**Computed band gap, electron affinity and ionisation energy for films with (110) faces**

Each row of the table belongs to one of 11 films with (110) faces and gives band gap, electron affinity and ionisation energy, calculated with PBEsol in GPAW 26.7.0 with local orbitals.

```
crystal        crystal structure                     film  band gap (eV)  electron affinity (eV)  ionisation energy (eV)
GeSn(110)            zinc blende         10.8 Å, H-capped          0.542                   3.727                   4.269
GaSb(110)            zinc blende                   13.0 Å          0.460                   3.925                   4.385
Si(110)                  diamond          5.8 Å, H-capped          1.472                   3.284                   4.756
Cd5Te2S3(110)                  –  10 Å, Te at the surface          0.938                   4.006                   4.943
MgCdS2(110)               P4/mmm                   10.6 Å          0.435                   4.575                   5.010
GaCuSe2(110)               I-42d                    5.9 Å          0.670                   4.480                   5.150
HgSe(110)                      –   9 Å, Se at the surface          0.600                   4.672                   5.272
AgCl(110)              rock salt                   15.4 Å          0.802                   4.698                   5.500
CdS(110)                       –   10 Å, S at the surface          1.573                   4.444                   6.017
ZnS(110)                       –   10 Å, S at the surface          2.429                   3.640                   6.069
SiS2(110)                  I-42d                   13.3 Å          2.425                   3.998                   6.422
```

A tendency is clear: where the ionisation energy is higher, the band gap is mostly larger too. Compare HgSe(110) with Si(110): HgSe(110) has the higher ionisation energy, 5.272 eV against 4.756 eV, and still its band gap (0.600 eV) is smaller than that of Si(110) (1.472 eV). The ionisation energy hardly separates CdS(110) (6.017 eV) from ZnS(110) (6.069 eV). Their band gap, however, does: 1.573 eV for CdS(110) and 2.429 eV for ZnS(110).